# Point defects in crystals that contain titanium: change in volume per atom and distance to the site's neighbours

For each of 19 point defects in crystals that contain titanium, the table gives change in volume per atom and distance to the site's neighbours. Values are results of PET-OMat-S calculations carried out with UPET.

```
crystal,crystal structure,defect,change in volume (%),mean distance to neighbours (Å)
ZrTiPb2O6,P4mm,16.7% N,-0.74,1.8928
TiCoSb,R3m,"25% Fe, −2% biaxial strain in the (111) plane",0.64,2.5212
TiSi2,Cmcm,25% Ga,3.11,2.8030
Ti3AlC,Pm-3m,"Si-doped, cell of 40 atoms",-0.52,2.9082
Ti,P6/mmm,"Sc-doped, cell of 36 atoms",0.80,3.0175
HfTiO4,P-42_1m,"Cl-doped, cell of 24 atoms",5.65,2.4788
Zr3TiO8,P-43m,3.12% N,0.36,1.8529
ZrTiO4,P2_1,"Bi-doped, cell of 24 atoms",7.39,2.3030
Ti3Sb,Pm-3n,25% Ga,-1.60,2.8267
TiTa3C4,Pm-3m,25% W,0.07,2.2403
Ti2Ga2PtRh,P-6m2,16.7% Nb,0.66,2.8714
ZrTiN2,C2,"Fe-doped, cell of 32 atoms",0.08,2.2297
PbTiO3,Cmm2,"Cl-doped, −2.4% biaxial strain in the (110) plane, cell of 40 atoms",1.90,2.3691
Ti4AlSi3,I4/mmm,8.33% As,0.79,2.8027
Ti3NiSi4,Pm,12.5% As,1.18,2.5834
Ti4Si3Ge,P2/m,25% Ta,1.89,2.8264
Hf2Ti3N5,R-3m,6.67% C,0.58,2.2348
Ti3NiCu2S8,R-3m,"Pd-doped, cell of 28 atoms",0.71,2.3477
Zr2TiPtSi4,Pm,12.5% Nb,-0.75,3.0394
```

At the upper end of the distance to the site's neighbours range is Zr2TiPtSi4 with 12.5% Nb with 3.0394 Å. At the lower end is Zr3TiO8 with 3.12% N with 1.8529 Å. No clear relation between the change in volume per atom and the distance to the site's neighbours is apparent in this table. The change in volume per atom of ZrTiPb2O6 with 16.7% N (-0.74 %) is close to that of Zr2TiPtSi4 with 12.5% Nb (-0.75 %), while their distances to the site's neighbours differ markedly: 1.8928 Å against 3.0394 Å. Averaged over the 5 crystals that contain oxygen, the distance to the site's neighbours is 2.1793 Å, against 2.6609 Å for the remaining crystals.